### Table of linear thermal expansion coefficient at 300 K and bulk modulus for crystals of space group P-62m

For 9 crystals of space group P-62m, the linear thermal expansion coefficient at 300 K and bulk modulus were calculated at the PET-OMAD-S level using UPET. The results are collected in the following table.

| crystal | linear thermal expansion at 300 K (×10⁻⁶/K) | bulk modulus (GPa) |
|---|---|---|
| SrP | 13.38 | 45.9 |
| NaCaP | 21.68 | 43.0 |
| SrAs | 15.71 | 40.8 |
| Mg5Cd | 26.18 | 39.0 |
| NaSrP | 18.87 | 38.1 |
| BaNaP | 15.55 | 34.9 |
| NaMg5 | 25.58 | 28.8 |
| NaLi5 | 30.01 | 11.8 |
| Na5Mg | 47.06 | 10.2 |

Crystals with a larger linear thermal expansion coefficient at 300 K tend to have a lower bulk modulus. An exception: NaCaP has a larger linear thermal expansion coefficient at 300 K than BaNaP (21.68 ×10⁻⁶/K and 15.55 ×10⁻⁶/K), but the bulk modulus of NaCaP, 43.0 GPa, is higher than that of BaNaP, 34.9 GPa. Split the table into the 4 crystals that contain phosphorus and the rest. The mean bulk modulus is 40.5 GPa for the first group and 26.1 GPa for the second. The highest bulk modulus in the table belongs to SrP, with 45.9 GPa. The lowest belongs to Na5Mg, with 10.2 GPa.